### Volume per atom, band gap and density of crystals that contain potassium from calculation

Using Quantum ESPRESSO with PBE, we calculated the volume per atom, band gap and density of 15 crystals that contain potassium, and the results are collected in the table.

| crystal | volume per atom (Å³) | band gap (eV) | density (g/cm³) |
|---|---|---|---|
| CsKNa2 (P4/mmm) | 62.57 | 0.00 | 1.45 |
| K2Ba3Ca3 (R3m) | 56.30 | 0.00 | 2.25 |
| K4Bi3 (Cmcm) | 44.45 | 0.00 | 4.18 |
| K2PtI6 (Fm-3m) | 40.92 | 0.39 | 4.67 |
| K2LiScCl6 (Fm-3m) | 25.87 | 3.76 | 2.20 |
| KFe2Se3 (Cmcm) | 25.26 | 0.00 | 4.25 |
| KZnP (P6_3/mmc) | 24.73 | 0.88 | 3.03 |
| K4BiSbO5 (Amm2) | 22.60 | 0.00 | 3.79 |
| KCrS2 (R-3m) | 20.57 | 1.16 | 3.13 |
| K2WO4 (spinel) | 18.29 | 4.83 | 4.23 |
| KPbCO3F (P-6m2) | 17.35 | 3.21 | 4.45 |
| KAgSiF6 (F-43m) | 16.34 | 3.29 | 3.26 |
| K3LiCr2O8 (P-3m1) | 15.50 | 2.88 | 2.73 |
| K4LiAlF8 (C2/m) | 15.42 | 5.73 | 2.63 |
| KCaCO3F (P-6m2) | 14.76 | 4.40 | 2.54 |

- In this set, knowing the band gap of a crystal says little about its density.
- Among all entries, K2PtI6 shows the highest density (4.67 g/cm³) and CsKNa2 the lowest (1.45 g/cm³).
- Of the entries, 3 contain lithium. Their mean density is 2.52 g/cm³, against 3.44 g/cm³ for the remainder.